## Films with (001) faces: electron affinity, ionisation energy and band gap

For 8 films with (001) faces, the electron affinity, ionisation energy and band gap listed here come from calculations with LDA, carried out in CP2K 2026.2. The geometry of each crystal came from an earlier relaxation with PBEsol, a method other than the one used for the values here.

```
crystal       crystal structure              film  electron affinity (eV)  ionisation energy (eV)  band gap (eV)
K2MnF4(001)              I4/mmm            13.1 Å                   1.346                     2.4          1.025
Rb2CaH4(001)             I4/mmm            14.6 Å                   1.518                     4.3          2.763
SiGe(001)                  C2/m  20.1 Å, H-capped                   3.539                     4.3          0.758
SnTe(001)             rock salt            12.6 Å                   3.923                     4.3          0.391
RbCl(001)             rock salt            19.6 Å                   1.702                     6.2          4.517
BiVO4(001)               I4_1/a             8.7 Å                   5.614                     7.5          1.868
ZrO2(001)                P2_1/c             5.2 Å                   3.698                     7.5          3.789
SiGeO4(001)                P2_1            21.1 Å                   5.657                     8.2          2.535
```

Of all the crystals listed, SiGeO4(001) has the largest electron affinity, namely 5.657 eV, and K2MnF4(001) the smallest, namely 1.346 eV. In most cases, the crystals with the higher ionisation energy are also the ones with the larger electron affinity. The trend does not always hold. RbCl(001) has a higher ionisation energy than SnTe(001) (6.2 eV against 4.3 eV), yet its electron affinity is smaller: 1.702 eV compared with 3.923 eV. Taken as a group, the 3 crystals that contain oxygen reach an average electron affinity of 4.990 eV, whereas the rest average 2.406 eV.